### Table of mean nearest-neighbour distance, Poisson's ratio and bulk modulus for crystals of space group P4/mmm

In the following table, 15 crystals of space group P4/mmm are compared by their mean nearest-neighbour distance, Poisson's ratio and bulk modulus, as calculated with r2SCAN in VASP.

```
crystal	mean nearest-neighbour distance (Å)	Poisson's ratio	bulk modulus (GPa)
ScInN2	2.29	0.24	198.02
AuPt	2.83	0.42	207.04
BaSrHf2O6	2.23	0.24	177.97
CsGeI2Br	3.11	0.24	21.67
Ti2Pb2O5	2.14	0.28	114.56
TaNbSi2	2.57	0.30	162.41
MnFe	2.43	0.28	314.08
MnSi2	2.33	0.26	185.34
CaCdF4	2.35	0.33	101.98
Sn3PbSe3S	3.00	0.27	55.22
AcLa	3.85	0.28	23.01
GaInAs2	2.79	0.29	76.49
ZrTiC2	2.27	0.20	237.72
CsGeI2Cl	3.05	0.25	23.31
ScMnS2	2.60	0.28	94.14
```

For the crystals listed, the mean nearest-neighbour distance varies without any clear dependence on the Poisson's ratio. Of the crystals listed, AuPt has the highest Poisson's ratio, at 0.42, and ZrTiC2 has the lowest, at 0.20.